The table below gives calculated densities of states at the Fermi level for 6 crystals of space group P-3m1, obtained with PBE as implemented in GPAW. Before these calculations, all geometries had been optimised using PBEsol. The column giving mean atomic mass is obtained from each formula and is not an outcome of the calculations.

| crystal | mean atomic mass (u) | DOS at the Fermi level (states/eV per atom) |
|---|---|---|
| Hf4In2BO | 121 | 0.5 |
| Cd3SeS2 | 80 | 0.1 |
| Zr4In2BO | 78 | 0.4 |
| ZnGa2Ni | 66 | 0.5 |
| TiWCN | 64 | 0.7 |
| Ti4In2BO | 56 | 0.6 |

Across the set, density of states at the Fermi level ranges from 0.1 states/eV per atom for Cd3SeS2 to 0.7 states/eV per atom for TiWCN. There is a broad tendency for a higher mean atomic mass to go with a lower density of states at the Fermi level. Hf4In2BO and Zr4In2BO go against this tendency. The mean atomic mass of Hf4In2BO is higher (121 u compared with 78 u), but its density of states at the Fermi level, at 0.5 states/eV per atom, is higher than the 0.4 states/eV per atom of Zr4In2BO. The series Ti4In2BO 0.6 states/eV per atom, Zr4In2BO 0.4 states/eV per atom, Hf4In2BO 0.5 states/eV per atom replaces one element by the next member of its group each time, yet the density of states at the Fermi level shows no steady trend. Calculations of this kind cannot tell whether every crystal listed here can be made. Some are known only as theoretical structures.